The table lists the formation energy, volume per atom, longitudinal speed of sound and Poisson's ratio of 6 crystals that contain chlorine, calculated with SevenNet-0 in SevenNet.

| crystal | structure | formation energy (eV/atom) | volume per atom (Å³) | longitudinal speed of sound (km/s) | Poisson's ratio |
|---|---|---|---|---|---|
| Cs2CdPbBrCl5 | Pmmm | -1.545 | 34.940 | 2.990 | 0.34 |
| La2C2BrN4Cl | Pm | -1.287 | 16.768 | 4.761 | 0.33 |
| NaLi3H8Cl4O4 | C2/m | -1.408 | 12.281 | 4.694 | 0.31 |
| Na3I2Cl | C2/c | -1.528 | 30.762 | 2.932 | 0.28 |
| CsGaCl3 | Fm-3m | -1.505 | 29.785 | 3.239 | 0.28 |
| ZrTaCl6 | Fm-3m | -1.175 | 30.265 | 4.265 | 0.26 |

- Across the table, the longitudinal speed of sound generally falls as the volume per atom rises.
- Cs2CdPbBrCl5 and Na3I2Cl run against this tendency: Cs2CdPbBrCl5 has the larger volume per atom (34.940 Å³ against 30.762 Å³), yet its longitudinal speed of sound is higher (2.990 km/s against 2.932 km/s).
- The longitudinal speed of sound ranges from 2.932 km/s for Na3I2Cl to 4.761 km/s for La2C2BrN4Cl.
- Although CsGaCl3 and ZrTaCl6 differ little in volume per atom, with 29.785 Å³ and 30.265 Å³, the longitudinal speed of sound is 3.239 km/s for CsGaCl3 and 4.265 km/s for ZrTaCl6.